**Films that contain magnesium: band gap, electron affinity and ionisation energy**

Listed below are 11 films that contain magnesium with their band gap, electron affinity and ionisation energy, as computed with LDA in CP2K. These calculations used structures relaxed in advance with r2SCAN.

| crystal | crystal structure | film | band gap (eV) | electron affinity (eV) | ionisation energy (eV) |
|---|---|---|---|---|---|
| NaMgF3(001) | Pnma | 5.4 Å | 5.457 | 2.64 | 8.098 |
| MgInBr3(001) | Pnma | 7.6 Å | 3.167 | 3.33 | 6.502 |
| MgCdS2(11-20) | P3m1 | 8.2 Å | 2.320 | 4.13 | 6.448 |
| Mg3Se2S(11-20) | P3m1 | 8.3 Å | 2.679 | 3.68 | 6.356 |
| MgTiO3(0001) | R-3 | 18.5 Å | 3.532 | 2.48 | 6.014 |
| MgZn2Se3(11-20) | P3m1 | 8.1 Å | 2.013 | 3.89 | 5.906 |
| MgCdTe2(11-20) | P3m1 | 9.2 Å | 2.004 | 3.83 | 5.833 |
| MgCd3O4(010) | Amm2 | 8.6 Å | 0.723 | 4.96 | 5.678 |
| MgCd2C3N6(010) | C2/m | 5.2 Å | 2.076 | 3.24 | 5.319 |
| Mg2PCl(11-20) | P-6m2 | 6.7 Å | 1.201 | 3.88 | 5.081 |
| MgO(110) | rock salt | 14.9 Å | 2.029 | 2.89 | 4.916 |

MgCd3O4(010) has the largest electron affinity in the table, 4.96 eV. The smallest value, 2.48 eV, belongs to MgTiO3(0001). Where the band gap is larger, the electron affinity is mostly smaller. Although MgCdS2(11-20) has a larger band gap than MgCdTe2(11-20) (2.320 eV and 2.004 eV), its electron affinity of 4.13 eV is larger than the 3.83 eV of MgCdTe2(11-20). Although their band gap is almost equal, 2.013 eV for MgZn2Se3(11-20) and 2.029 eV for MgO(110), the two differ clearly in electron affinity: 3.89 eV against 2.89 eV.